## Calculated bulk modulus and formation energy of crystals of space group P-4m2 that contain platinum

In this exercise we work with 8 crystals of space group P-4m2 that contain platinum, whose bulk modulus and formation energy were computed at the PET-OMat-S level in UPET 0.3.1.

```
crystal     bulk modulus (GPa)  formation energy (eV/atom)
FeNi3PtRu3                 214                      0.0703
Mn3FeNi3Pt                 108                     -0.0778
FeNi3PdPt3                 193                     -0.1285
FeCoNi3Pt3                 177                     -0.1304
Fe3Pd3Pt2                  142                     -0.1305
Zn3Ni3AuPt                 156                     -0.2214
SrPdPt                      95                     -0.7520
LaGdPt2Bi2                  82                     -0.9949
```

If the rows are compared pairwise, the one with the higher formation energy usually also has the higher bulk modulus. Against the tendency, Mn3FeNi3Pt combines a higher formation energy than FeCoNi3Pt3 (-0.0778 eV/atom against -0.1304 eV/atom) with a bulk modulus that is lower (108 GPa against 177 GPa). At the top of the range stands FeNi3PtRu3, with a formation energy of 0.0703 eV/atom. At the bottom stands LaGdPt2Bi2, with -0.9949 eV/atom.